**Ionisation energy, minimum direct gap and electron affinity of films that contain aluminium**

Here we compare 8 films that contain aluminium by their ionisation energy, minimum direct gap and electron affinity. All values come from calculations with SCAN in VASP. A relaxation with PBE precedes these calculations and supplies the structures.

```
crystal          crystal structure                    film  ionisation energy (eV)  minimum direct gap (eV)  electron affinity (eV)
InAlSb2(11-20)                 R3m                   9.1 Å                   4.926                     1.11                    3.95
YAl3N4(100)                   C2/m                  19.8 Å                   3.742                     1.43                    2.35
AlGa2As3(11-20)               P3m1                  10.2 Å                   5.273                     1.34                    4.24
Al3Sb2As(11-20)               P3m1                   4.3 Å                   5.514                     1.97                    3.72
AlGa2SbPN(010)                   –  7 Å, Sb at the surface                   5.310                     1.69                    3.62
AlInAs2(11-20)                 R3m                   8.4 Å                   5.391                     1.50                    3.92
NaAlO2(010)                 Pna2_1                   7.1 Å                   5.986                     3.51                    2.51
AlGa2Sb2As(100)               Imm2                   6.4 Å                   4.869                     0.46                    4.72
```

The smallest electron affinity belongs to YAl3N4(100) (2.35 eV), the largest electron affinity to AlGa2Sb2As(100) (4.72 eV). When we move to crystals whose electron affinity is larger, the minimum direct gap mostly becomes smaller. Compare Al3Sb2As(11-20) with YAl3N4(100): the electron affinity is 3.72 eV for Al3Sb2As(11-20) and 2.35 eV for YAl3N4(100), while the minimum direct gap is 1.97 eV and 1.43 eV. So the crystal with the larger electron affinity here has the larger minimum direct gap. If we average over the 4 crystals that contain arsenic, we obtain an electron affinity of 4.15 eV. The remaining crystals give 3.11 eV.